The effective electron masses shown here for 8 crystals of three elements were obtained by calculation, with LDA as the method and GPAW 26.7.0 as the program. For the structures themselves we relied on a previous relaxation with r2SCAN. The mean atomic mass is not a calculated result. It follows directly from the formula.

```
crystal	mean atomic mass (u)	electron mass (mₑ)
MnCdSe2 (Cm)	81.32	0.125
BeGeAs2 (I-42d)	57.87	0.309
CsBaBr3 (Pnma)	101.99	0.336
AgPO3 (R-3)	37.37	0.405
Be4Se3O (P-43m)	36.12	0.430
Sc2GeS4 (Cmme)	41.54	0.597
Si3CO8 (P3m1)	18.69	0.608
Li7NbAs4 (C2/c)	36.76	0.915
```

No crystal in the table exceeds Li7NbAs4 in effective electron mass, which reaches 0.915 mₑ there, and none falls below MnCdSe2, at 0.125 mₑ. On the whole, crystals with a higher mean atomic mass have a smaller effective electron mass, though there are exceptions. One exception is CsBaBr3 compared with MnCdSe2. Although the mean atomic mass of CsBaBr3 is higher, at 101.99 u against 81.32 u, its effective electron mass of 0.336 mₑ is larger than the 0.125 mₑ of MnCdSe2. A close match in mean atomic mass does not guarantee one in effective electron mass. AgPO3 and Li7NbAs4, at 37.37 u and 36.76 u, have effective electron masses of 0.405 mₑ and 0.915 mₑ.